For 21 point defects in crystals that contain silicon, the distance to the site's neighbours and change in volume per atom were calculated with PBEsol in VASP and collected in the table below.

```
crystal      crystal structure                                                               defect  mean distance to neighbours (Å)  change in volume (%)
ZnSiN2                    P3m1  C-doped, +3.6% biaxial strain in the (0001) plane, cell of 36 atoms                             1.75                  0.45
Si3N4                   P6_3/m                                                              3.12% O                             1.80                  0.35
SiGeO4                    Pmmm                                                               25% Fe                             1.85                 -0.90
Si2GeSnO8                 Cmm2                                                              6.25% H                             1.99                  1.65
Si2GeC                      Cm                                                              12.5% N                             2.06                  0.41
NbSiC2                  P6_3mc                                                             8.33% Ta                             2.07                  0.02
V5SiB2                  I4/mcm                                            O-doped, cell of 32 atoms                             2.11                 -0.70
SiC                     Cmc2_1                      25% In, +2% biaxial strain in the (11-20) plane                             2.11                  4.11
Si4GeSn2C5                  Pm                                           Al-doped, cell of 24 atoms                             2.12                 -2.74
Ti3Mo3Si2C4               P3m1                                                             16.7% Hf                             2.19                  1.81
Si2GeSn                  P-4m2                                            P-doped, cell of 32 atoms                             2.36                 -0.64
SiGe                      R-3m                                            P-doped, cell of 32 atoms                             2.41                 -0.85
Si3Sn                      R3m                                                               25% As                             2.47                 -2.93
Si                     diamond                                                             6.25% Sb                             2.55                  2.92
Be4NiSi                  F-43m                                           As-doped, cell of 48 atoms                             2.56                  1.34
TaSiAs                  P4/nmm    Ga-doped, +1% biaxial strain in the (001) plane, cell of 24 atoms                             2.59                  0.37
PdPt3Si3Ge                  Pm                                                             8.33% Al                             2.65                  0.19
NbW2MoSi8                 Cmmm                                                             12.5% Ga                             2.66                  1.64
NbSiAs                  P4/nmm                                           Ta-doped, cell of 24 atoms                             2.68                 -0.01
Mg2Si             antifluorite                                           Ag-doped, cell of 48 atoms                             2.75                 -0.52
Zr2CoNiSi4                  Pm                                                               25% Hf                             2.98                 -0.30
```

Of the crystals listed, Zr2CoNiSi4 with 25% Hf had the largest distance to the site's neighbours, 2.98 Å, and C-doped ZnSiN2 had the smallest distance to the site's neighbours, 1.75 Å. In these data, the distance to the site's neighbours did not follow the change in volume per atom in any recognisable way. For Si2GeSnO8 with 6.25% H the change in volume per atom came to 1.65 % and for NbW2MoSi8 with 12.5% Ga to 1.64 %, almost the same, yet the distance to the site's neighbours was 1.99 Å for Si2GeSnO8 with 6.25% H and 2.66 Å for NbW2MoSi8 with 12.5% Ga.